Calculated bulk modulus, mean nearest-neighbour distance and formation energy of crystals of space group C2/m that contain oxygen

For 15 crystals of space group C2/m that contain oxygen, the bulk modulus, mean nearest-neighbour distance and formation energy were calculated with MACE-MPA-0, using MACE, and are collected in the table.

```
crystal       bulk modulus (GPa)  mean nearest-neighbour distance (Å)  formation energy (eV/atom)
Cs2CuAgO2                   17.9                               2.2794                       -0.96
Cs2CuAuO2                   18.5                               2.2679                       -1.00
In4TeSeO4                   71.8                               2.3178                       -1.19
Li4MgPbO4                   72.0                               1.9959                       -1.79
CdSnO3                      94.9                               2.0747                       -1.51
Ba2PbBiO6                   98.3                               2.3154                       -1.92
LaLuO3                     118.8                               2.2540                       -3.63
LaMg2TaO6                  125.9                               2.0249                       -3.01
Y2Si2O7                    132.8                               1.7580                       -3.40
Mg2ZnCd3O6                 136.8                               2.2180                       -1.72
Mg6ZnCdO8                  146.9                               2.1324                       -2.42
Mg5Zn2O7                   156.8                               2.1179                       -2.44
TiO2                       167.0                               1.8682                       -3.21
Sc3Ga4InO12                167.1                               1.9908                       -2.60
Y4HfTi2SnO14               190.2                               2.0653                       -3.35
```

- Y4HfTi2SnO14 shows the highest bulk modulus of the table and Cs2CuAgO2 the lowest.
- Crystals with a higher bulk modulus mostly have a lower formation energy.
- An exception is seen for Mg5Zn2O7 and LaLuO3: Mg5Zn2O7 has the higher bulk modulus of the two (156.8 GPa against 118.8 GPa), yet its formation energy is higher (-2.44 eV/atom against -3.63 eV/atom).
- A further exception is given by Sc3Ga4InO12 and Y2Si2O7: the bulk modulus of Sc3Ga4InO12 is higher (167.1 GPa against 132.8 GPa), yet its formation energy is higher (-2.60 eV/atom against -3.40 eV/atom).

The synthesis of all of these crystals is not shown to be possible by such calculations. Some exist only on paper.